Calculated volume per atom, minimum optical phonon frequency and elastic constant C11 of crystals that contain chromium

The values in this table come from r2SCAN calculations in the unnamed plane-wave code and cover the volume per atom, minimum optical phonon frequency and elastic constant C11 of 7 crystals that contain chromium.

\begin{tabular}{lrrr}
\hline
crystal & volume per atom (Å³) & min. optical phonon at Γ (cm⁻¹) & C11 (GPa) \\
\hline
Cr3Si (Pm-3n) & 11.2 & 221.6 & 528.08 \\
Ti2CrPt (Heusler) & 14.5 & 205.9 & 362.72 \\
Cr3Ge2 (P-6m2) & 13.7 & 113.0 & 306.27 \\
CrBiO3 (R32) & 12.8 & 86.5 & 246.78 \\
Ta8Cr (I4/mmm) & 17.3 & 75.6 & 293.88 \\
Nb5Cr4W (P4/mmm) & 15.2 & 38.4 & 363.41 \\
CsLiCrO4 (F-43m) & 19.1 & -37.6 & 50.79 \\
\hline
\end{tabular}

Of all entries, Cr3Si reaches the highest minimum optical phonon frequency (221.6 cm⁻¹), while CsLiCrO4 shows the lowest (-37.6 cm⁻¹). Ranking the crystals by volume per atom and by minimum optical phonon frequency gives broadly opposite orders, with a larger volume per atom usually meaning a lower minimum optical phonon frequency. Ti2CrPt departs from this tendency: its volume per atom is larger than that of CrBiO3 (14.5 Å³ against 12.8 Å³), yet its minimum optical phonon frequency is higher (205.9 cm⁻¹ against 86.5 cm⁻¹). The table lists negative phonon frequencies where they occur. A negative value stands for an imaginary frequency, and an imaginary frequency means the structure is not stable in this form.